The table summarizes the basal-plane Drude plasma energy, basal-plane product of resistivity and mean free path and mean nearest-neighbour distance computed for 12 crystals that contain nickel, using the r2SCAN method as implemented in the unnamed plane-wave code.

| crystal | basal-plane Drude plasma energy (eV) | basal-plane product of resistivity and mean free path (×10⁻¹⁶ Ω m²) | mean nearest-neighbour distance (Å) |
|---|---|---|---|
| NiSe (NiAs type) | 4.4 | 12.416 | 2.49 |
| NiRu (P4/mmm) | 7.8 | 4.455 | 2.57 |
| YNi2B2C (I4/mmm) | 4.9 | 8.823 | 1.85 |
| Al3Ni2Pt (P4/mmm) | 7.0 | 7.863 | 2.51 |
| In2Ni3Cu (P-6m2) | 3.7 | 17.118 | 2.50 |
| ZnNiCu2 (P4/mmm) | 6.6 | 9.510 | 2.51 |
| Zn3Ni (P4/mmm) | 7.2 | 8.480 | 2.52 |
| Al3Ni2Rh (P-3m1) | 6.2 | 8.325 | 2.51 |
| In4NiPd (P4/mmm) | 7.6 | 9.114 | 2.70 |
| NiTe (NiAs type) | 5.3 | 10.191 | 2.65 |
| NiTeSe (P3m1) | 4.4 | 17.048 | 2.47 |
| NiPdSn2 (P-3m1) | 7.8 | 7.575 | 2.63 |

A larger basal-plane product of resistivity and mean free path is generally accompanied by a lower basal-plane Drude plasma energy, although the trend is not strict. This tendency is not followed by In4NiPd and Al3Ni2Rh. Although the basal-plane product of resistivity and mean free path of In4NiPd is larger (9.114 ×10⁻¹⁶ Ω m² against 8.325 ×10⁻¹⁶ Ω m²), its basal-plane Drude plasma energy of 7.6 eV is higher than the 6.2 eV of Al3Ni2Rh. A further exception was found for ZnNiCu2 and YNi2B2C. The larger basal-plane product of resistivity and mean free path was obtained for ZnNiCu2 (9.510 ×10⁻¹⁶ Ω m² against 8.823 ×10⁻¹⁶ Ω m²), yet its basal-plane Drude plasma energy (6.6 eV) is higher than that of YNi2B2C (4.9 eV).